Calculated density and mean nearest-neighbour distance of crystals that contain gallium

For 11 crystals that contain gallium, the density and mean nearest-neighbour distance have been calculated with PBEsol, using VASP 6.6.1. The results are collected in the table below. The mean atomic mass listed in the table is not a result of the calculations but follows directly from the chemical formula.

| crystal | structure | density (g/cm³) | mean nearest-neighbour distance (Å) | mean atomic mass (u) |
|---|---|---|---|---|
| Ce3Ga | Cu3Au type | 8.77 | 3.201 | 122.52 |
| ZrHfGa6 | I4mm | 8.62 | 2.772 | 86.01 |
| Al5GaSb6 | P31m | 4.43 | 2.660 | 77.93 |
| Ga3Sb2N | Cc | 6.10 | 2.195 | 77.78 |
| Lu6AlGaO12 | R-3 | 8.88 | 2.033 | 66.93 |
| GaIn3N4 | P2/m | 8.24 | 2.237 | 58.78 |
| GdGa3O6 | C2/m | 6.14 | 1.905 | 46.24 |
| AlGa3P2N2 | Cm | 4.37 | 2.047 | 40.76 |
| GaInBN3 | P3m1 | 6.10 | 1.773 | 39.56 |
| Sc3GaO6 | R-3 | 4.30 | 2.026 | 30.06 |
| ScGaB2N4 | I-4 | 4.67 | 1.694 | 24.04 |

The mean nearest-neighbour distance ranges from 1.694 Å for ScGaB2N4 to 3.201 Å for Ce3Ga. Crystals with a higher mean atomic mass tend to have a larger mean nearest-neighbour distance as well, although the relation is not strict. This does not hold for Ga3Sb2N and GaIn3N4. The mean atomic mass is 77.78 u for Ga3Sb2N and 58.78 u for GaIn3N4, while the mean nearest-neighbour distance is 2.195 Å and 2.237 Å, so the mean nearest-neighbour distance of Ga3Sb2N is smaller.